Elastic constant C12, elastic constant C11 and Debye temperature calculated for crystals of three elements

We calculated the elastic constant C12, elastic constant C11 and Debye temperature of 13 crystals of three elements with rev-vdW-DF2, using VASP, and collect the results in the table below.

| crystal | C12 (GPa) | C11 (GPa) | elastic Debye temperature (K) |
|---|---|---|---|
| Ta3AlC (Pm-3m) | 206 | 227.80 | 103.1 |
| CoRu2Sn (Heusler) | 169 | 259.66 | 345.2 |
| FeRu2Sn (Heusler) | 167 | 305.45 | 398.1 |
| PbTiO3 (P4mm) | 102 | 244.41 | 348.6 |
| ScPtSb (half-Heusler) | 89 | 177.17 | 288.1 |
| ScPdSb (half-Heusler) | 81 | 152.89 | 308.0 |
| ScNiSb (half-Heusler) | 61 | 202.67 | 397.0 |
| Ge2TeSe (P4/mmm) | 54 | 108.44 | 300.7 |
| Cd2TeSe (P4/mmm) | 50 | 88.49 | 214.0 |
| Pb2TeSe (P4/mmm) | 49 | 79.72 | 189.1 |
| HgPbS2 (R3m) | 31 | 48.92 | 124.4 |
| Ge3Te2Se (P3m1) | 20 | 97.00 | 237.7 |
| CsLiSe (P4/nmm) | 11 | 40.96 | 190.7 |

Among the crystals considered, FeRu2Sn has the highest Debye temperature (398.1 K), whereas Ta3AlC has the lowest Debye temperature (103.1 K). The elastic constant C11 and the Debye temperature are positively correlated: where the elastic constant C11 is higher, the Debye temperature is usually higher too. Comparing Ta3AlC and Ge3Te2Se shows a deviation from this behaviour, since Ta3AlC combines a higher elastic constant C11 (227.80 GPa against 97.00 GPa) with a Debye temperature that is lower (103.1 K against 237.7 K). Separating the 3 crystals that contain antimony from the rest gives mean values of the Debye temperature of 331.0 K and 245.2 K, respectively.